The density and density of states near the Fermi level of 10 crystals of space group I4/mmm were computed with the unnamed code, using r2SCAN+SOC, and are shown in the following table.

| crystal | density (g/cm³) | DOS within 0.2 eV of the Fermi level (states/eV per atom) |
|---|---|---|
| Hf2TaC3 | 13.30 | 0.198 |
| Sn | 7.24 | 0.501 |
| ZrV3N4 | 6.49 | 0.837 |
| W3Si4 | 11.46 | 0.169 |
| Hf4CN2 | 13.23 | 0.446 |
| Zr4CN2 | 6.76 | 0.494 |
| Ta8W | 16.94 | 1.163 |
| TaW5Mo2 | 16.71 | 0.406 |
| Ag3Pt | 12.96 | 0.291 |
| Ti4CN2 | 4.99 | 0.586 |

In this table, the density and the density of states near the Fermi level show no clear relation. Although Ta8W and TaW5Mo2 agree closely in density (16.94 g/cm³, 16.71 g/cm³), they differ clearly in density of states near the Fermi level (1.163 states/eV per atom, 0.406 states/eV per atom). The highest density of states near the Fermi level in the table belongs to Ta8W, at 1.163 states/eV per atom. The lowest belongs to W3Si4, at 0.169 states/eV per atom. The density of states near the Fermi level falls throughout the series Ti4CN2 0.586 states/eV per atom, Zr4CN2 0.494 states/eV per atom, Hf4CN2 0.446 states/eV per atom, in which one element is taken from one row further down the same group each time.